### Table: longitudinal speed of sound and Grüneisen parameter, crystals that contain oxygen

Table of longitudinal speed of sound and Grüneisen parameter, calculated with PET-OMAD-S in UPET, covering 10 crystals that contain oxygen.

```
crystal           longitudinal speed of sound (km/s)  Grüneisen parameter at 300 K
MgO (rock salt)                                9.657                          1.61
ScPO4 (I4_1/amd)                               8.532                          0.89
ZrTi3O8 (C222)                                 7.662                          1.18
MgZn3O4 (Pm-3m)                                6.862                          2.37
MgCdO2 (P4/mmm)                                6.327                          2.31
SnO2 (I4_1/amd)                                5.888                          0.84
KSbO3 (R-3)                                    4.971                          1.32
La4SeSO4 (C2/m)                                4.954                          1.50
KNa3O2 (Pn-3m)                                 4.853                          1.53
Rb3VO8 (I-42m)                                 3.738                          1.64
```

Of all entries, MgZn3O4 shows the largest Grüneisen parameter (2.37) and SnO2 the smallest (0.84). Sorting by Grüneisen parameter does not put the longitudinal speed of sound in any recognisable order. Split by whether they contain magnesium: 3 crystals do, with a mean Grüneisen parameter of 2.10, and the rest average 1.27.